**Calculated values of minimum direct gaps across crystals that contain caesium**

For 12 crystals that contain caesium, we report the minimum direct gaps as obtained from calculations with LDA, run in ABINIT 10.8.3. Structural relaxation was done in a separate, earlier step with r2SCAN, and the values here were computed on the resulting structures. The mean atomic mass listed here follows from the formula and is therefore independent of the calculations.

```
crystal,minimum direct gap (eV),mean atomic mass (u)
Cs2TiF6 (P-3m1),5.0,47.5
Cs2Ba2Br3Cl3 (Pmm2),3.9,88.7
Cs2CdSeSO6 (R3m),3.2,53.2
Cs2AlGaS4 (C2),2.9,61.3
CsAsCl4 (Cmmm),2.1,58.3
Cs2Pb2Br3Cl3 (Pmm2),1.7,102.6
CsPbI3 (cubic perovskite),1.3,144.2
Cs2PtC2 (P-3m1),1.2,97.0
Cs2SnPbBr2Cl4 (I4/mmm),1.0,89.3
CsAsI4 (Cmmm),0.9,119.2
Cs4HgP2 (R-3m),0.9,113.5
Cs2SnI3Br3 (R3m),0.5,111.7
```

Among the crystals listed, the largest minimum direct gap belongs to Cs2TiF6 (5.0 eV) and the smallest minimum direct gap to Cs2SnI3Br3 (0.5 eV). As a rule, though not without exceptions, the crystals whose mean atomic mass is higher are those whose minimum direct gap is smaller.

An example that runs the other way is CsPbI3, whose mean atomic mass of 144.2 u is higher than the 111.7 u of Cs2SnI3Br3, while its minimum direct gap, 1.3 eV, is larger than the 0.5 eV found for Cs2SnI3Br3. The same kind of departure appears when Cs2Ba2Br3Cl3 is compared with CsAsCl4. The mean atomic mass of Cs2Ba2Br3Cl3 is higher, at 88.7 u versus 58.3 u, while its minimum direct gap is larger, at 3.9 eV versus 2.1 eV. A close match in mean atomic mass does not imply a close match in minimum direct gap, as the comparison of Cs2Ba2Br3Cl3 and Cs2SnPbBr2Cl4 shows: their mean atomic masses are 88.7 u and 89.3 u, their minimum direct gaps 3.9 eV and 1.0 eV.